Crystals of space group Immm: density and mean nearest-neighbour distance

This table covers 13 crystals of space group Immm. Its columns hold the density and mean nearest-neighbour distance, which we obtain from r2SCAN calculations in VASP. The column of mean atomic mass needs no calculation. We read it off the formula.

| crystal | density (g/cm³) | mean atomic mass (u) | mean nearest-neighbour distance (Å) |
|---|---|---|---|
| Si3PbO8 | 6.242 | 35.0 | 1.8107 |
| Ge3PbO8 | 7.291 | 46.1 | 1.9123 |
| TiRu3O8 | 6.311 | 39.9 | 1.9424 |
| TiTa2NbO8 | 7.579 | 52.6 | 2.0085 |
| Sn3PbO8 | 7.584 | 57.6 | 2.0727 |
| Ca2PdO3 | 4.915 | 39.1 | 2.0902 |
| Ba2PdO3 | 6.784 | 71.5 | 2.2576 |
| Hf2TaC3 | 13.311 | 95.7 | 2.2701 |
| ZnCd2Br4F2 | 4.330 | 72.0 | 2.3488 |
| LiGe | 3.365 | 39.8 | 2.4491 |
| PtGe2Te3 | 8.312 | 120.5 | 2.8270 |
| Pb3Se2S | 7.937 | 135.3 | 3.0205 |
| SrCa2Te3 | 4.436 | 91.8 | 3.2080 |

The mean atomic mass and the mean nearest-neighbour distance mostly go up together in this table. Compare Sn3PbO8 and LiGe. The mean atomic mass of Sn3PbO8 is higher, 57.6 u against 39.8 u, but its mean nearest-neighbour distance is smaller: 2.0727 Å against 2.4491 Å.